The Debye temperature, elastic constant C33 and elastic constant C11 reported here for 13 crystals of space group P4/mmm are calculated values. They were obtained with the chgnet package, using CHGNet 0.3.0.

```
crystal    elastic Debye temperature (K)  C33 (GPa)  C11 (GPa)
W3Mo                              248.54      365.3        394
SrTiFe2O6                         563.29      321.7        291
CrReO6                            548.32      318.8        448
PbSbNO2                           358.90      282.7        259
La2TiFeO6                         436.93      268.5        240
BaCoCO2                           430.89      259.9        194
Sr2TiMnO6                         543.39      244.9        213
SrFeCO2                           451.29      218.5        156
TaAu                              146.10      194.7        213
Ba2VFeO6                          449.67      176.9        210
Ba2NbFeO6                         438.55      176.0        248
Ba2TaFeO6                         414.71      160.1        257
CaCuO2                            455.03      131.3        247
```

Of the crystals listed, SrTiFe2O6 has the highest Debye temperature (563.29 K) and TaAu the lowest Debye temperature (146.10 K). The Debye temperature does not follow the elastic constant C11 in any clear way for these crystals.

The mean Debye temperature amounts to 519.32 K for the 3 crystals that contain strontium and to 392.76 K for all other crystals in the table. A similar elastic constant C11 does not imply a similar Debye temperature, as the comparison of TaAu (213 GPa, 146.10 K) with Ba2VFeO6 (210 GPa, 449.67 K) shows.

No conclusion about the synthesis of all of these crystals can be drawn from calculations of this type, and some of them have been described only on paper.